## Minimum direct gaps of selected crystals of space group P6_3/mmc

The table lists the minimum direct gaps of 6 crystals of space group P6_3/mmc, calculated at the RPBE level with VASP. The crystal structures entering these calculations had been optimized with PBEsol. The mean atomic mass is fixed by the chemical formula and therefore does not depend on the calculations.

| crystal | mean atomic mass (u) | minimum direct gap (eV) |
|---|---|---|
| NaLiS2 | 24 | 1.096 |
| Ba3CaNb2O9 | 52 | 3.284 |
| Ba3SrNb2O9 | 55 | 3.538 |
| AlCuO2 | 31 | 2.608 |
| MgO | 20 | 3.532 |
| Ba3Nb2PbO9 | 63 | 2.963 |

The mean atomic mass and the minimum direct gap do not appear to be correlated in any systematic way for these crystals. The largest minimum direct gap in the table, 3.538 eV, belongs to Ba3SrNb2O9, and the smallest, 1.096 eV, to NaLiS2.